Calculated density of states near the Fermi level and degree of spin polarisation near the Fermi level of crystals that contain manganese

Calculations with LDA in GPAW provide the density of states near the Fermi level and degree of spin polarisation near the Fermi level of the 16 crystals that contain manganese gathered in the table below. The geometries on which these values rest were obtained earlier by relaxation with PBE. The mean atomic mass is listed alongside the calculated values, although it follows simply from the composition given by the formula.

```json
[
  {"crystal": "MnCoB2", "structure": "Pmn2_1", "DOS within 0.2 eV of the Fermi level (states/eV per atom)": 0.585, "mean atomic mass (u)": 34, "degree of spin polarisation (%)": 39.76},
  {"crystal": "MnZnAlCu", "structure": "P4mm", "DOS within 0.2 eV of the Fermi level (states/eV per atom)": 0.449, "mean atomic mass (u)": 53, "degree of spin polarisation (%)": 23.68},
  {"crystal": "ScMn5Sn2C2", "structure": "I4/mmm", "DOS within 0.2 eV of the Fermi level (states/eV per atom)": 1.301, "mean atomic mass (u)": 58, "degree of spin polarisation (%)": 11.35},
  {"crystal": "MnCo7", "structure": "P4/mmm", "DOS within 0.2 eV of the Fermi level (states/eV per atom)": 1.476, "mean atomic mass (u)": 58, "degree of spin polarisation (%)": 64.75},
  {"crystal": "Mn6GaSn", "structure": "P-6m2", "DOS within 0.2 eV of the Fermi level (states/eV per atom)": 1.564, "mean atomic mass (u)": 65, "degree of spin polarisation (%)": 49.23},
  {"crystal": "MnAlInCu", "structure": "P4mm", "DOS within 0.2 eV of the Fermi level (states/eV per atom)": 0.436, "mean atomic mass (u)": 65, "degree of spin polarisation (%)": 1.91},
  {"crystal": "Mn6InSn", "structure": "P-6m2", "DOS within 0.2 eV of the Fermi level (states/eV per atom)": 1.631, "mean atomic mass (u)": 70, "degree of spin polarisation (%)": 46.07},
  {"crystal": "Mn2FeSn", "structure": "Heusler", "DOS within 0.2 eV of the Fermi level (states/eV per atom)": 0.785, "mean atomic mass (u)": 71, "degree of spin polarisation (%)": 6.16},
  {"crystal": "MnMoGe2", "structure": "P2_1", "DOS within 0.2 eV of the Fermi level (states/eV per atom)": 0.707, "mean atomic mass (u)": 74, "degree of spin polarisation (%)": 2.96},
  {"crystal": "LaMn2Ge2", "structure": "I4/mmm", "DOS within 0.2 eV of the Fermi level (states/eV per atom)": 0.702, "mean atomic mass (u)": 79, "degree of spin polarisation (%)": 22.55},
  {"crystal": "Mn2CoCuSb2", "structure": "R3m", "DOS within 0.2 eV of the Fermi level (states/eV per atom)": 0.290, "mean atomic mass (u)": 79, "degree of spin polarisation (%)": 96.43},
  {"crystal": "TiMnSb2", "structure": "P-3m1", "DOS within 0.2 eV of the Fermi level (states/eV per atom)": 0.859, "mean atomic mass (u)": 87, "degree of spin polarisation (%)": 5.88},
  {"crystal": "MnTe", "structure": "NiAs type", "DOS within 0.2 eV of the Fermi level (states/eV per atom)": 0.891, "mean atomic mass (u)": 91, "degree of spin polarisation (%)": 21.94},
  {"crystal": "MnCuTe2", "structure": "P-3m1", "DOS within 0.2 eV of the Fermi level (states/eV per atom)": 0.510, "mean atomic mass (u)": 93, "degree of spin polarisation (%)": 15.87},
  {"crystal": "MnPtSn", "structure": "half-Heusler", "DOS within 0.2 eV of the Fermi level (states/eV per atom)": 0.675, "mean atomic mass (u)": 123, "degree of spin polarisation (%)": 22.66},
  {"crystal": "MnPt", "structure": "P4/mmm", "DOS within 0.2 eV of the Fermi level (states/eV per atom)": 0.582, "mean atomic mass (u)": 125, "degree of spin polarisation (%)": 17.83}
]
```

If one sets the degree of spin polarisation near the Fermi level against the mean atomic mass, no consistent pattern emerges for these crystals. The degrees of spin polarisation near the Fermi level range from 1.91 % for MnAlInCu up to 96.43 % for Mn2CoCuSb2.